Listed here are the lattice parameter a and Young's modulus of 18 crystals of space group P3m1. Each value was computed with PET-OMAD-S in UPET.

| crystal | a (Å) | Young's modulus (GPa) |
|---|---|---|
| GaIn2P3 | 4.053 | 86.60 |
| ZrHfTi2Nb2N6 | 3.091 | 354.66 |
| Zn2Cd2TeS3 | 4.024 | 49.82 |
| Nb6WAs5C2 | 3.213 | 277.11 |
| MgZn2SeS2 | 3.900 | 66.65 |
| GaAlAs2 | 3.999 | 90.91 |
| In2BP3 | 3.825 | 81.60 |
| ZnSiAsP | 3.842 | 99.45 |
| WSiN2 | 2.888 | 350.05 |
| Ge5Sn7 | 4.349 | 52.53 |
| Al3Ga2BP6 | 3.734 | 113.62 |
| AlIn3Sb3P | 4.411 | 57.35 |
| AlIn3P4 | 4.073 | 82.93 |
| LuInN2 | 3.594 | 110.55 |
| TaNbN | 3.086 | 237.45 |
| CdSiN2 | 3.111 | 175.75 |
| Ga2In4As3P3 | 4.129 | 76.37 |
| Si7Sn | 3.912 | 102.96 |

The lattice parameter a is largest for AlIn3Sb3P (4.411 Å) and smallest for WSiN2 (2.888 Å). A larger lattice parameter a goes with a lower Young's modulus in most cases here. An exception is GaIn2P3. It has a larger lattice parameter a than MgZn2SeS2 (4.053 Å and 3.900 Å), yet a higher Young's modulus (86.60 GPa and 66.65 GPa).